### Crystals that contain scandium: mean nearest-neighbour distance and band gap

Each of the 10 crystals that contain scandium in the table was calculated with PBE in Quantum ESPRESSO, and the columns give the mean nearest-neighbour distance and band gap that came out.

```json
[
  {"crystal": "Sc2Ge2O7", "structure": "C2/m", "mean nearest-neighbour distance (Å)": 1.8248, "band gap (eV)": 4.199},
  {"crystal": "ScTaO4", "structure": "Cmc2_1", "mean nearest-neighbour distance (Å)": 1.9693, "band gap (eV)": 3.481},
  {"crystal": "ScAl2InN4", "structure": "Cmmm", "mean nearest-neighbour distance (Å)": 2.1786, "band gap (eV)": 1.811},
  {"crystal": "YSc2InN4", "structure": "Cmmm", "mean nearest-neighbour distance (Å)": 2.3207, "band gap (eV)": 0.800},
  {"crystal": "YScGa2N4", "structure": "R3m", "mean nearest-neighbour distance (Å)": 2.2300, "band gap (eV)": 0.759},
  {"crystal": "Sc3PbC", "structure": "Pm-3m", "mean nearest-neighbour distance (Å)": 2.4673, "band gap (eV)": 0.000},
  {"crystal": "ScBi", "structure": "rock salt", "mean nearest-neighbour distance (Å)": 3.0122, "band gap (eV)": 0.000},
  {"crystal": "ScCo6AsP3", "structure": "P-6m2", "mean nearest-neighbour distance (Å)": 2.2928, "band gap (eV)": 0.000},
  {"crystal": "LaScSi", "structure": "I4/mmm", "mean nearest-neighbour distance (Å)": 2.9946, "band gap (eV)": 0.000},
  {"crystal": "ScNi6AsP3", "structure": "P-6m2", "mean nearest-neighbour distance (Å)": 2.3248, "band gap (eV)": 0.000}
]
```

A smaller mean nearest-neighbour distance is usually found in the crystals with a larger band gap, although not in every case. Compare YSc2InN4 with YScGa2N4. Although YSc2InN4 has a larger band gap (0.800 eV versus 0.759 eV), its mean nearest-neighbour distance is larger (2.3207 Å versus 2.2300 Å).

As a rule, PBE underestimates band gaps compared with measurement.